### Crystals of three elements: effective electron mass and minimum direct gap

Calculations with TASK in GPAW gave the effective electron mass and minimum direct gap of 14 crystals of three elements. The table below shows the results. Before the calculations, all structures were relaxed with PBE. The mean atomic mass comes from the formula alone, not from the calculations.

```
crystal                    mean atomic mass (u)  electron mass (mₑ)  minimum direct gap (eV)
Cd5Hg3Te8 (Cm)                              137               0.075                     0.88
SiPbC2 (P3m1)                                65               0.105                     0.51
GaAlAs2 (P-4m2)                              62               0.170                     1.98
GeSnO4 (Cmmm)                                43               0.227                     2.04
SnPbO3 (cubic perovskite)                    75               0.264                     3.63
SiSnC2 (P3m1)                                43               0.312                     2.55
PbZrO3 (cubic perovskite)                    69               0.329                     3.82
MgCdS2 (R-3m)                                50               0.347                     3.05
HfSnO4 (Cmmm)                                60               0.384                     3.66
ZnBeS2 (I-42d)                               35               0.392                     4.42
ZrSnO4 (Cmmm)                                46               0.416                     3.42
KNaCl2 (P-3m1)                               33               0.487                     8.53
Zr3Si3N8 (R3)                                34               0.944                     3.38
TiSiO4 (Cmmm)                                23               1.025                     1.91
```

The table shows a tendency. The larger the effective electron mass, the lower the mean atomic mass, in most cases. Compare HfSnO4 and GeSnO4. The effective electron mass is 0.384 mₑ for HfSnO4 and 0.227 mₑ for GeSnO4. The mean atomic mass is 60 u for HfSnO4 and 43 u for GeSnO4. So HfSnO4 has the larger effective electron mass but the higher mean atomic mass. SnPbO3 is another exception. Its effective electron mass of 0.264 mₑ is larger than that of SiPbC2 (0.105 mₑ), yet its mean atomic mass of 75 u is higher than the 65 u of SiPbC2. The smallest effective electron mass is found for Cd5Hg3Te8, with 0.075 mₑ. The largest is found for TiSiO4, with 1.025 mₑ. Averaged over the 4 crystals that contain silicon, the effective electron mass is 0.596 mₑ. Averaged over the others, it is 0.309 mₑ.